**Band gaps across crystals that contain oxygen**

Here are calculated band gaps for 9 crystals that contain oxygen. The calculations were done with HSE06 in VASP 6.6.1. Before these calculations, the structures had been relaxed with PBEsol. I took the mean atomic mass straight from the formula, not from the calculations.

```
crystal    structure  mean atomic mass (u)  band gap (eV)
HfO2            Pbcn                  70.2          6.441
Ti2SiO6         C222                  24.4          5.265
ZrSnO4         I-4m2                  45.7          4.946
LiNbO3           R3c                  29.6          4.900
ZrHfTi2O8         P1                  41.1          4.494
HfTiCd2O6         R3                  54.7          4.099
ScPb2SbO6      Fm-3m                  67.7          3.885
Ti3SnO8          R-3                  32.5          3.134
AlFeAs2O6        R3m                  32.9          3.124
```

In this set, band gap and mean atomic mass do not seem to be related in any clear way. Band gap ranges from 3.124 eV for AlFeAs2O6 up to 6.441 eV for HfO2.